Computed formation energy and extinction coefficient at 589 nm for crystals that contain silver

The formation energy and extinction coefficient at 589 nm given here for 8 crystals that contain silver are results of r2SCAN calculations run in VASP.

```
crystal        structure  formation energy (eV/atom)  extinction coefficient at 589 nm
InAgSe2            I-42d                       -0.53                             0.543
AgAuSn8             C222                        0.09                             5.750
Ag4TeS5             I4/m                       -0.05                             1.485
Na3Al2AgB2S8          C2                       -1.00                             0.000
VAgO3                R-3                       -1.86                             1.061
AlAgO2              R-3m                       -2.23                             0.000
NbCo2Ag            Pm-3m                        0.25                             4.028
Mg2Ag4GeSnSe8         C2                       -0.57                             1.075
```

Most crystals with a higher extinction coefficient at 589 nm also show a higher formation energy. AgAuSn8 has a higher extinction coefficient at 589 nm than NbCo2Ag, 5.750 against 4.028. Its formation energy is nevertheless lower, 0.09 eV/atom against 0.25 eV/atom. The extinction coefficient at 589 nm is almost equal for VAgO3 and Mg2Ag4GeSnSe8, at 1.061 and 1.075. Their formation energies differ clearly, at -1.86 eV/atom and -0.57 eV/atom.